Listed below are the work function, surface energy and density of states near the Fermi level of 12 films that contain silicon. None of the values is taken from experiment: each was calculated with r2SCAN, with GPAW used for the runs.

\begin{tabular}{lrrrrr}
\hline
crystal & crystal structure & film & work function (eV) & surface energy (J/m²) & DOS within 0.2 eV of the Fermi level (states/eV per atom) \\
\hline
NiPdSi2(110) & Pmm2 & 9.1 Å & 4.78 & 0.82 & 0.24 \\
Si2GeSnC2(11-20) & P3m1 & 5.2 Å & 4.78 & 1.04 & 0.29 \\
TaAlSiC(11-20) & R3m & 4.5 Å & 4.13 & 2.00 & 0.40 \\
ZrTiSi3Ge(100) & C2 & 4.3 Å & 4.01 & 1.37 & 0.40 \\
TiSi2(001) & Cmcm & 5.3 Å & 4.51 & 1.79 & 0.42 \\
PdPtSiGe(100) & Pmn2\_1 & 5.4 Å & 4.71 & 1.36 & 0.46 \\
TiMoSi2(100) & Pmn2\_1 & 7.9 Å & 4.33 & 2.02 & 0.66 \\
RuMoSi(110) & half-Heusler & 4.1 Å & 4.32 & 2.44 & 0.72 \\
V2SiC(11-20) & R-3m & 5.7 Å & 3.92 & 2.33 & 0.74 \\
CrMoSi2(001) & P2\_1 & 14.1 Å & 3.98 & 2.26 & 0.76 \\
HfTiSiGe(010) & P2\_1/m & 3.7 Å & 4.09 & 1.83 & 1.02 \\
Ti2SiGe(010) & C2/m & 3.6 Å & 3.85 & 1.67 & 1.20 \\
\hline
\end{tabular}

On the whole, a larger work function is accompanied by a lower density of states near the Fermi level, though some exceptions occur. An exception to this is found in TiMoSi2(100) and ZrTiSi3Ge(100). The work function of TiMoSi2(100) is larger (4.33 eV against 4.01 eV), yet its density of states near the Fermi level is higher, at 0.66 states/eV per atom compared with 0.40 states/eV per atom.